## Results for films with (001) faces: work function and density of states near the Fermi level

All values below come from r2SCAN+rVV10 calculations in VASP and give the work function and density of states near the Fermi level of 15 films with (001) faces. The geometries are those relaxed beforehand with PBEsol.

| crystal | crystal structure | film | work function (eV) | DOS within 0.2 eV of the Fermi level (states/eV per atom) |
|---|---|---|---|---|
| Ti2NbN3(001) | I4/mmm | 6.4 Å | 3.036 | 0.33 |
| Ti2N(001) | rutile | 7.5 Å | 3.261 | 0.84 |
| Ti3Nb2N5(001) | Immm | 22.8 Å | 3.437 | 0.45 |
| Zr2N(001) | rutile | 4.9 Å | 3.454 | 0.90 |
| Fe4Co(001) | I4/mmm | 21.1 Å | 3.857 | 0.58 |
| TiSiGe(001) | C2/c | 4.3 Å | 3.929 | 0.69 |
| YSb(001) | rock salt | 18.4 Å | 4.257 | 0.09 |
| RuO2(001) | – | 8 Å, Ru at the surface | 4.380 | 0.48 |
| Ti3Sn(001) | Cmcm | 9.4 Å | 4.389 | 1.24 |
| Cu(001) | fcc | 7.1 Å | 4.566 | 0.31 |
| Pt2SiGe(001) | P2_1/c | 7.3 Å | 4.936 | 0.33 |
| VNi2(001) | Immm | 7.5 Å | 5.023 | 1.35 |
| V4GaS8(001) | F-43m | 9.5 Å | 5.255 | 0.54 |
| PtMo(001) | Pmma | 19.7 Å | 5.273 | 0.72 |
| Pt2Mo(001) | Immm | 16.5 Å | 5.583 | 0.72 |

The largest work function belongs to Pt2Mo(001) (5.583 eV), the smallest to Ti2NbN3(001) (3.036 eV). Knowing the work function of a crystal here says little about its density of states near the Fermi level. Splitting the table gives a mean work function of 3.297 eV for the 4 crystals that contain nitrogen and 4.677 eV for the rest. With almost equal work functions (4.936 eV and 5.023 eV), Pt2SiGe(001) and VNi2(001) still differ clearly in density of states near the Fermi level: 0.33 states/eV per atom against 1.35 states/eV per atom.